This table gathers 16 point defects in crystals that contain gallium and gives the substitution energy and distance to the site's neighbours of each, as SevenNet-l3i5 predicts them in SevenNet 0.13.0.

| crystal | crystal structure | defect | substitution energy (eV) | mean distance to neighbours (Å) |
|---|---|---|---|---|
| GaAlN2 | Cm | B-doped, cell of 32 atoms | 0.6 | 1.694 |
| AlGaO3 | Cm | Ti-doped, cell of 30 atoms | -1.6 | 1.884 |
| Zn2Al3GaO8 | R-3m | Cu-doped, cell of 28 atoms | 2.6 | 1.985 |
| Ga2InN3 | P3m1 | Mn-doped, cell of 36 atoms | 1.2 | 2.041 |
| Ga4Sb3As | P-43m | O-doped, cell of 32 atoms | -0.1 | 2.066 |
| Ga5InN6 | Cm | O-doped, cell of 36 atoms | -1.8 | 2.107 |
| GaCuHg2Se4 | I-4 | Ni-doped, cell of 40 atoms | 1.7 | 2.319 |
| LuGaIn2O6 | R3 | F-doped, cell of 40 atoms | -0.4 | 2.335 |
| GaS | – | Fe-doped, sheet, cell of 36 atoms | 1.4 | 2.348 |
| Ga7Te10 | R32 | Cl-doped, cell of 34 atoms | -0.9 | 2.391 |
| GaCo | CsCl type | Si-doped, cell of 32 atoms | -0.7 | 2.418 |
| GaCuS2 | I-42d | Sn-doped, cell of 32 atoms | 1.3 | 2.501 |
| GaInSbAs | P3m1 | Ti-doped, cell of 36 atoms | 0.2 | 2.632 |
| Ga2TeS2 | I4_1md | I-doped, cell of 30 atoms | -0.1 | 2.697 |
| AlGaSbAs | P3m1 | Cd-doped, cell of 36 atoms | 0.5 | 2.756 |
| GaCuTe2 | I-42d | Pb-doped, +2% biaxial strain in the (001) plane, cell of 32 atoms | 0.5 | 3.029 |

The substitution energies scatter without a clear trend when we order the crystals by distance to the site's neighbours. The 3 crystals that contain copper have a mean substitution energy of 1.2 eV, while the others average 0.1 eV. Similar distances to the site's neighbours do not guarantee similar substitution energies. Ni-doped GaCuHg2Se4 has 2.319 Å and 1.7 eV, while F-doped LuGaIn2O6 has 2.335 Å and -0.4 eV.

These are neutral defects, with energies given for atoms exchanged with the pure elements.